# Results for crystals that contain silicon: formation energy and minimum direct gap

For 6 crystals that contain silicon, the formation energy and minimum direct gap were calculated with PBEsol, using GPAW, and are collected in the table below. Note on the mass column: these values follow from the formulas and are not calculated results.

```
crystal,formation energy (eV/atom),minimum direct gap (eV),mean atomic mass (u)
SiGe9 (Imm2),0.006,0.241,68
Si10Ge5Pb (P1),0.088,0.296,53
SiGe (Pmma),0.016,0.496,50
CdSiO3 (R32),-1.873,2.189,38
Si2GeSnO8 (P-4m2),-2.035,3.326,31
ZrSi3O8 (Pm),-2.775,4.006,25
```

There is a general trend in the table. When the mean atomic mass is higher, the formation energy is in most cases higher as well. Compare SiGe9 with Si10Ge5Pb: the mean atomic mass is higher for SiGe9 (68 u) than for Si10Ge5Pb (53 u), while the formation energy of SiGe9 (0.006 eV/atom) is lower than that of Si10Ge5Pb (0.088 eV/atom). This is an exception to the tendency.